Bulk modulus, elastic constant C33 and minimum direct gap of crystals of space group P-6m2

Listed below are 7 crystals of space group P-6m2, each with its bulk modulus, elastic constant C33 and minimum direct gap, all calculated with LDA as implemented in CP2K.

```
crystal   bulk modulus (GPa)  C33 (GPa)  minimum direct gap (eV)
B4PN3                    110       29.8                    0.345
GaN                      101       35.3                    1.800
AlB3P2N2                  79       29.0                    0.556
InBPN                     74       23.2                    0.827
SiSn                      66      152.4                    0.325
BAs                       62       21.1                    0.613
Ca2PBr                    40      132.3                    1.481
```

In these data, knowledge of the minimum direct gap gives little indication of the bulk modulus. A mean minimum direct gap of 0.585 eV is found for the 4 crystals that contain boron, as against 1.202 eV for the rest of the table.